Below you'll find density and mean nearest-neighbour distance of 7 crystals of space group Pm, as calculated with LDA in SIESTA. Mean atomic mass in the table comes from the formula, not from the calculations.

| crystal | mean atomic mass (u) | density (g/cm³) | mean nearest-neighbour distance (Å) |
|---|---|---|---|
| Cu3Ag3Sn2 | 94.0 | 9.965 | 2.69 |
| Mo4TeSe4S3 | 77.0 | 6.562 | 2.46 |
| Al8Te3Se3S2 | 56.2 | 3.669 | 2.44 |
| Pd2PtIrSi4 | 89.1 | 10.385 | 2.40 |
| Ni3IrSi2Ge2 | 71.2 | 9.172 | 2.31 |
| K8SiSn3O12 | 37.0 | 3.907 | 2.13 |
| HfMoO5 | 50.6 | 6.468 | 1.88 |

For Al8Te3Se3S2 the density is 3.669 g/cm³, the lowest in the set, whereas Pd2PtIrSi4 reaches 10.385 g/cm³, the highest. There is a tendency for density and mean atomic mass to rise together: where the density is higher, the mean atomic mass is usually higher too.

Not every crystal follows the trend. For Pd2PtIrSi4 the density is 10.385 g/cm³, higher than the 9.965 g/cm³ of Cu3Ag3Sn2, and still its mean atomic mass (89.1 u) is lower than that of Cu3Ag3Sn2 (94.0 u). The reason Cu3Ag3Sn2 is less dense than Pd2PtIrSi4 despite its heavier atoms is the volume per atom, 15.7 Å³ for Cu3Ag3Sn2 against 14.2 Å³ for Pd2PtIrSi4. Since density is mass divided by that volume, the larger volume wins. Similar density doesn't guarantee similar mean atomic mass. For Mo4TeSe4S3 and HfMoO5, the density is 6.562 g/cm³ and 6.468 g/cm³, while the mean atomic mass is 77.0 u and 50.6 u.